**Density and lattice parameter c across a set of crystals with the hcp structure**

The table lists density and lattice parameter c for 13 crystals with the hcp structure. All values were calculated with optB88-vdW in SIESTA 5.4.2.

```
crystal  density (g/cm³)  c (Å)
Pt                 20.35  4.771
Ru                 12.03  4.305
Tl                 10.70  5.550
Pb                 10.56  6.023
Ag                 10.02  4.806
Fe                  9.14  3.867
Cu                  8.93  4.217
Cd                  8.52  5.344
Sc                  3.11  5.111
Si                  2.99  4.750
Al                  2.60  4.893
Mg                  1.79  5.181
Li                  0.58  4.995
```

The density is highest for Pt (20.35 g/cm³) and lowest for Li (0.58 g/cm³). The lattice parameter c does not follow the density in any clear way here.